Below are 10 crystals that contain rhenium, each with its mean nearest-neighbour distance and density as calculated with PET-OMat-S+D3(BJ) in UPET 0.3.1.

| crystal | structure | mean nearest-neighbour distance (Å) | density (g/cm³) |
|---|---|---|---|
| ReSeS | P-1 | 2.4167 | 8.6 |
| CaReH9 | P6_3/mmc | 1.7574 | 4.5 |
| Re3Te2Se2Br | P-1 | 2.5738 | 8.7 |
| VReMo2S8 | Imm2 | 2.3707 | 5.5 |
| ReTeS | F-43m | 2.4959 | 9.2 |
| Re2MoSe4 | P1 | 2.5257 | 9.0 |
| La3ReO8 | Cmcm | 2.0856 | 7.2 |
| MnReS4 | P-1 | 2.2810 | 6.1 |
| BaReH9 | P6_3/mmc | 1.7884 | 5.0 |
| TaReS4 | Pm | 2.4054 | 7.7 |

ReTeS has the highest density in the table, at 9.2 g/cm³, and CaReH9 the lowest, at 4.5 g/cm³. In general, the density rises with the mean nearest-neighbour distance, although not in every case. The tendency does not hold between Re3Te2Se2Br and ReTeS: the mean nearest-neighbour distance is 2.5738 Å for Re3Te2Se2Br and 2.4959 Å for ReTeS, but the density is 8.7 g/cm³ for Re3Te2Se2Br and 9.2 g/cm³ for ReTeS, so Re3Te2Se2Br has the lower density. VReMo2S8 and La3ReO8 also depart from the tendency: VReMo2S8 has the larger mean nearest-neighbour distance (2.3707 Å against 2.0856 Å), yet its density is lower (5.5 g/cm³ against 7.2 g/cm³). For the 3 crystals that contain selenium, the mean density comes to 8.8 g/cm³. The remaining crystals average 6.5 g/cm³.